Calculated Young's modulus and volume per atom of crystals of space group Imm2

The calculations used PET-MAD-S 1.6+D3(BJ) as implemented in UPET. They were carried out for 16 crystals of space group Imm2. The table gives the resulting Young's modulus and volume per atom.

```
crystal      Young's modulus (GPa)  volume per atom (Å³)
MgHg4Se4S                       39                 27.78
TaNbSb2                        145                 20.98
Zn5Hg2Te6Se                     54                 28.82
GaIn4As5                        72                 26.83
Cd4HgTe4Se                      32                 33.35
In5As3P2                        68                 26.91
Mg5Hg2Te6Se                     37                 32.44
Mg2HgTe2Se                      35                 31.44
Ta2Nb4AsP5                     253                 15.88
Al4BSb5                         88                 26.55
Al4GaAs5                       101                 22.56
Zn5TeSeS3                       82                 21.50
TaNbN2                         551                 10.72
Mo2TeSe3                        78                 21.91
Al4GaP5                        122                 20.18
Mg4HgTe5                        33                 33.42
```

In most pairs of crystals, the one with the larger volume per atom has the lower Young's modulus. An exception appears with Al4BSb5 and Mo2TeSe3. With 26.55 Å³, Al4BSb5 has the larger volume per atom, while Mo2TeSe3 has 21.91 Å³. The Young's modulus of Al4BSb5, 88 GPa, is higher than the 78 GPa of Mo2TeSe3. The tendency also fails for Al4GaAs5 relative to Zn5TeSeS3. Here Al4GaAs5 is the crystal with the larger volume per atom, 22.56 Å³ as opposed to 21.50 Å³. Its Young's modulus, however, is higher than that of Zn5TeSeS3, with 101 GPa as opposed to 82 GPa. The largest volume per atom in the table belongs to Mg4HgTe5, with 33.42 Å³. The smallest belongs to TaNbN2, with 10.72 Å³.